For this exercise we computed the density, mean nearest-neighbour distance and formation energy of 15 crystals that contain tantalum with PBEsol, using Quantum ESPRESSO 7.5, and collected the results in the following table. The column with the mean atomic mass is derived from the formula and does not come from the calculations. Calculations of this kind do not show whether all of these crystals can actually be made, and some of them exist only on paper.

```
crystal	structure	density (g/cm³)	mean atomic mass (u)	mean nearest-neighbour distance (Å)	formation energy (eV/atom)
TaBO4	I4_1/amd	8.00	43	1.566	-2.8111
Ti3TaO8	Pmmm	5.84	38	1.972	-3.0383
TaNb2WO8	Cmm2	8.14	57	2.003	-2.4596
KNaTaNbO6	F-43m	5.75	43	2.147	-2.6526
Ta7CrN8	P-3m1	14.41	89	2.179	-1.0759
Hf4TaNb2VN8	Fmm2	12.12	78	2.181	-1.5921
Ta2Nb3N5	P-6m2	11.09	71	2.213	-1.3695
HfTa2N3	P-6m2	14.70	97	2.226	-1.2475
Ta2Nb3C5	P-6m2	10.28	70	2.254	-0.2268
TaNb3PN3	Pm	9.32	67	2.262	-1.0830
Ti3TaSi8	Pmm2	5.41	46	2.495	-0.5998
Ta2V3Si	P6_3/mmc	10.52	90	2.564	-0.3738
Ti2TaNbRu4	P4/mmm	10.88	97	2.647	-0.5078
TaSiGe	P4mm	10.29	94	2.705	-0.3760
TiTaAl2	I4/mmm	7.35	71	2.799	-0.3350
```

- Crystals with a larger mean nearest-neighbour distance tend to have a higher formation energy as well.
- Contrary to this tendency, Ti2TaNbRu4 has a larger mean nearest-neighbour distance than Ta2Nb3C5 (2.647 Å against 2.254 Å), while its formation energy is lower (-0.5078 eV/atom against -0.2268 eV/atom).
- The mean nearest-neighbour distance ranges from 1.566 Å for TaBO4 up to 2.799 Å for TiTaAl2.